Calculated Young's modulus and linear thermal expansion coefficient at 300 K of crystals of space group Pm-3n

The table below lists the Young's modulus and linear thermal expansion coefficient at 300 K of 8 crystals of space group Pm-3n, as calculated with PET-OMAD-S in UPET.

```
crystal  Young's modulus (GPa)  linear thermal expansion at 300 K (×10⁻⁶/K)
Ti3Sb                     97.5                                         11.6
Hf3Ge                    131.6                                          9.4
Zr3Au                    155.0                                          9.1
Ta3Sb                    234.0                                          7.8
V3Pt                     259.8                                          7.5
V3Ir                     288.0                                          6.7
W3Si                     333.1                                          5.8
AlMo3                    334.5                                          6.1
```

The linear thermal expansion coefficient at 300 K ranges from 5.8 ×10⁻⁶/K for W3Si to 11.6 ×10⁻⁶/K for Ti3Sb. Crystals with a larger linear thermal expansion coefficient at 300 K tend, on the whole, to have a lower Young's modulus. AlMo3 and W3Si illustrate that the relation is not strict: AlMo3 has the larger linear thermal expansion coefficient at 300 K of the two (6.1 ×10⁻⁶/K against 5.8 ×10⁻⁶/K), yet the higher Young's modulus (334.5 GPa against 333.1 GPa).